The table below gives mean nearest-neighbour distance and density of states near the Fermi level for 20 films that contain silicon, calculated with PBEsol using VASP 6.6.1.

| crystal | crystal structure | film | mean nearest-neighbour distance (Å) | DOS within 0.2 eV of the Fermi level (states/eV per atom) |
|---|---|---|---|---|
| Ni2SiGe(010) | Pmc2_1 | 5.7 Å | 2.26 | 0.627 |
| Ni2PdSi3(001) | – | 8 Å, Pd at the surface | 2.28 | 0.412 |
| MgBeFe2Ni2Si2(110) | – | 8 Å, Mg at the surface | 2.30 | 0.609 |
| NiSi(001) | – | 9 Å, Ni at the surface | 2.31 | 0.331 |
| Ni2PdPtSi4(010) | – | 12 Å, Pt at the surface | 2.32 | 0.480 |
| Ti2Ni3Pt3Si3Ge(110) | – | 7 Å, Ti at the surface | 2.35 | 0.564 |
| YNi2Si2(100) | I4/mmm | 7.8 Å | 2.37 | 0.648 |
| LaNi2Si(11-20) | R-3m | 4.0 Å | 2.41 | 0.957 |
| PdSi(001) | Pmmn | 10.0 Å | 2.43 | 0.216 |
| ZrTiSi4(110) | C2/m | 10.5 Å | 2.48 | 0.411 |
| Hf2TiNbSi4(100) | – | 7 Å, Nb at the surface | 2.48 | 0.660 |
| Ta2W3MoSi3(010) | – | 9 Å, Mo at the surface | 2.51 | 0.818 |
| Ta2VSi6(001) | C222 | 6.5 Å | 2.53 | 0.877 |
| ZrHf2Si3(100) | – | 10 Å, Zr at the surface | 2.54 | 0.557 |
| MgScPtSi(10-10) | P6_3mc | 11.2 Å | 2.56 | 0.379 |
| Nb3GaSi3As2(100) | – | 10 Å, Ga at the surface | 2.57 | 0.760 |
| TiSiSn(001) | – | 7 Å, Sn at the surface | 2.57 | 0.583 |
| TaSiGe(0001) | P3_212 | 6.7 Å | 2.62 | 0.746 |
| CaSi(001) | Cmcm | 7.7 Å | 2.73 | 0.481 |
| SrAlSi(11-20) | P-6m2 | 10.6 Å | 2.73 | 0.439 |

Within this set, there is no clear link between density of states near the Fermi level and mean nearest-neighbour distance.